## Computed density and volume per atom for crystals that contain carbon

For 11 crystals that contain carbon, the density and volume per atom come from calculations with PET-MAD-S 1.6 in UPET 0.3.1. The table collects them. The formula alone gives the mean atomic mass. No calculation was needed for it.

| crystal | density (g/cm³) | mean atomic mass (u) | volume per atom (Å³) |
|---|---|---|---|
| NbW2CN2 (Cm) | 13.176 | 83.4 | 10.52 |
| TaNb4C2N3 (Pm) | 9.218 | 61.9 | 11.14 |
| MoSiC2 (P6_3mc) | 5.328 | 37.0 | 11.54 |
| Hf3CN2 (P6_322) | 13.429 | 95.9 | 11.86 |
| ZrTaC2 (P4/mmm) | 10.229 | 74.0 | 12.02 |
| Si2GeC2 (R3m) | 4.081 | 30.6 | 12.44 |
| TaNb5C6 (R32) | 7.574 | 59.8 | 13.11 |
| Nb2C (Pnma) | 7.757 | 65.9 | 14.12 |
| Nb2GaC (R-3m) | 7.641 | 66.9 | 14.54 |
| HfTiC (R3m) | 8.976 | 79.5 | 14.70 |
| Si6Ge3Sn2C (Cm) | 4.186 | 53.0 | 21.02 |

In general, a higher density goes with a higher mean atomic mass. TaNb4C2N3 and Nb2GaC break the tendency. With 9.218 g/cm³, TaNb4C2N3 has a higher density than Nb2GaC, which has 7.641 g/cm³. Yet the mean atomic mass of TaNb4C2N3, 61.9 u, is lower than that of Nb2GaC, 66.9 u.

The atoms of Nb2GaC are heavier than those of TaNb4C2N3. Still, Nb2GaC has the lower density. The reason is its volume per atom: 14.54 Å³ against 11.14 Å³. The mean density is 4.532 g/cm³ for the 3 crystals that contain silicon, and 9.750 g/cm³ for the others.